**Values of substitution energy, change in volume per atom and distance to the site's neighbours in point defects in crystals that contain antimony**

For 8 point defects in crystals that contain antimony, the table reports the substitution energy, change in volume per atom and distance to the site's neighbours as calculated with MACE-MPA-0 in MACE.

```
crystal      crystal structure                      defect  substitution energy (eV)  change in volume (%)  mean distance to neighbours (Å)
Ga4SnSb2Te               I-42m  Cl-doped, cell of 32 atoms                     −0.08                  −0.5                             2.81
Cu2Sb                   P4/nmm  Ge-doped, cell of 24 atoms                      0.20                  −1.8                             2.69
In2SbAs                    R3m  Sn-doped, cell of 28 atoms                      0.41                   0.0                             2.79
AlGa2In3Sb6               P3m1  Sn-doped, cell of 36 atoms                      0.47                   0.3                             2.85
ZnNiSb            half-Heusler  Ag-doped, cell of 24 atoms                      1.02                   3.1                             2.75
AlGa4Sb5                    Cm   P-doped, cell of 30 atoms                     −0.34                  −2.5                             2.43
GaIn2SbAs2                P3m1  Ge-doped, cell of 36 atoms                      0.87                   0.7                             2.71
Al4SbAs3                   R3m   P-doped, cell of 32 atoms                     −0.17                  −0.8                             2.41
```

At 1.02 eV, the substitution energy of Ag-doped ZnNiSb is the highest in the table. The lowest substitution energy belongs to P-doped AlGa4Sb5, with −0.34 eV. The table shows a tendency for the change in volume per atom to be larger when the substitution energy is higher. Ge-doped Cu2Sb runs against this trend. Its substitution energy is higher than that of Cl-doped Ga4SnSb2Te (0.20 eV against −0.08 eV), yet its change in volume per atom is smaller (−1.8 % against −0.5 %). All defects carry no charge. Their energies assume that atoms are exchanged with the pure elements.